Calculated volume per atom, density and maximum zone-centre phonon frequency without LO shift for crystals with the rock-salt structure

For 14 crystals with the rock-salt structure we now have volume per atom, density and maximum zone-centre phonon frequency without LO shift, calculated at the PBE level in CP2K 2026.2. They are all in the table.

```
crystal  volume per atom (Å³)  density (g/cm³)  max. phonon at Γ, no LO shift (cm⁻¹)
VN                       8.78             6.14                                 361.4
TiC                     10.19             4.88                                 512.1
LaAs                    29.86             5.94                                 128.3
LiI                     27.68             4.01                                 106.0
CdSe                    23.97             6.63                                  78.4
TiN                      9.61             5.34                                 505.7
InN                     13.26             8.06                                 242.1
YSb                     29.99             5.83                                 158.5
LaP                     27.87             5.06                                 167.1
LaSb                    35.27             6.14                                 123.1
KCl                     32.46             1.91                                 126.9
VH                       7.71             5.59                                1002.5
NbP                     16.39             6.28                                 279.9
MoN                     10.27             8.89                                 128.7
```

Of all crystals in the table, LaSb has the largest volume per atom (35.27 Å³) and VH the smallest volume per atom (7.71 Å³). In most cases the crystal with the larger volume per atom has the lower maximum zone-centre phonon frequency without LO shift. Not every pair follows it. For YSb the volume per atom is 29.99 Å³ and for CdSe it is 23.97 Å³, but the maximum zone-centre phonon frequency without LO shift of YSb (158.5 cm⁻¹) is higher than that of CdSe (78.4 cm⁻¹). Swapping one element for the next one down its group raises the volume per atom each time: LaP 27.87 Å³, LaAs 29.86 Å³, LaSb 35.27 Å³. If we group the 3 crystals that contain lanthanum on their own, their volume per atom averages 31.00 Å³. The others average 17.30 Å³.